# A comparison of change in volume per atom, distance to the site's neighbours and substitution energy across indium-doped crystals

For 14 indium-doped crystals, the change in volume per atom, distance to the site's neighbours and substitution energy were calculated with MACE-MPA-0, using MACE, and the results are collected in the following table.

| crystal | crystal structure | defect | change in volume (%) | mean distance to neighbours (Å) | substitution energy (eV) |
|---|---|---|---|---|---|
| ZnCuSe2 | R3m | In-doped, cell of 28 atoms | 3.007 | 2.6475 | -1.47 |
| Si3Ge3N8 | C2 | In-doped, cell of 28 atoms | 2.938 | 2.1017 | 1.93 |
| ZnCd3O4 | P-43m | In-doped, cell of 32 atoms | 2.152 | 2.1077 | -0.48 |
| MgZn5O6 | Cm | In-doped, cell of 36 atoms | 2.035 | 2.0953 | 0.69 |
| YZnGaO4 | R3m | In-doped, cell of 28 atoms | 1.989 | 2.1479 | 0.12 |
| SrSnO3 | Imma | In-doped, cell of 30 atoms | 1.707 | 2.1671 | 1.57 |
| Al2AsP | R3m | In-doped, cell of 28 atoms | 1.674 | 2.5804 | 0.70 |
| SiGe | zinc blende | In-doped, cell of 54 atoms | 1.161 | 2.5886 | 0.80 |
| PdIr2 | I4/mmm | In-doped, −0.8% biaxial strain in the (001) plane, cell of 27 atoms | 0.806 | 2.7593 | -0.14 |
| Re2PbO6 | R-3m | In-doped, cell of 27 atoms | 0.600 | 2.1546 | 0.02 |
| MgCdTe2 | R3m | In-doped, −2% biaxial strain in the (0001) plane, cell of 28 atoms | 0.429 | 2.8555 | 1.56 |
| AlAgHg2S4 | I-42m | In-doped, cell of 32 atoms | 0.126 | 2.5341 | -0.57 |
| CaHgGeSe3 | P-6 | In-doped, cell of 36 atoms | -0.192 | 2.5241 | -0.71 |
| Si5Sn3 | Amm2 | In-doped, cell of 32 atoms | -0.866 | 2.7221 | 0.10 |

No clear relation between the change in volume per atom and the substitution energy is evident in this table.